The table below lists the density and volume per atom of 17 crystals that contain silicon. I calculated all values with PBEsol in the unnamed code.

| crystal | density (g/cm³) | volume per atom (Å³) |
|---|---|---|
| SiO2 (P6_3/mmc) | 1.95 | 17.1 |
| SiB6 (Pm-3m) | 2.22 | 9.9 |
| SiC (P2_1) | 3.21 | 10.4 |
| Si3Ge2 (R-3m) | 3.62 | 21.0 |
| Si3Sn (C2/m) | 3.65 | 23.1 |
| BaSi4 (I4/mmm) | 3.98 | 20.9 |
| Sr4AlGa3Si4H4 (P3m1) | 4.02 | 18.1 |
| Ti3MoSi2C6 (C2) | 4.25 | 12.0 |
| YZn2Si2 (P-3m1) | 4.87 | 18.8 |
| NiRuSi4 (R-3m) | 5.42 | 13.9 |
| Sr5W5Si6 (Cm) | 6.87 | 23.0 |
| TaVSi2P2 (P4mm) | 6.97 | 13.9 |
| HfTiSi2 (Pmmm) | 7.54 | 15.6 |
| Ag2SiPb (P6_3/mmc) | 8.69 | 21.5 |
| Ir3SiO8 (Immm) | 10.25 | 9.9 |
| HfTaW2Si4 (Pm) | 11.66 | 14.9 |
| DyPt2Si2 (P4/nmm) | 11.92 | 17.0 |

As far as this table goes, the density does not follow the volume per atom in any recognisable way. To get a density in g/cm³, I take the mean atomic mass in u, divide it by the volume per atom in Å³, and multiply by 1.6605. A similar volume per atom does not guarantee a similar density. SiO2 has 17.1 Å³ and DyPt2Si2 has 17.0 Å³, but their densities are 1.95 g/cm³ and 11.92 g/cm³.

Calculations of this kind do not show whether all of these crystals can be made, and some of them exist only on paper.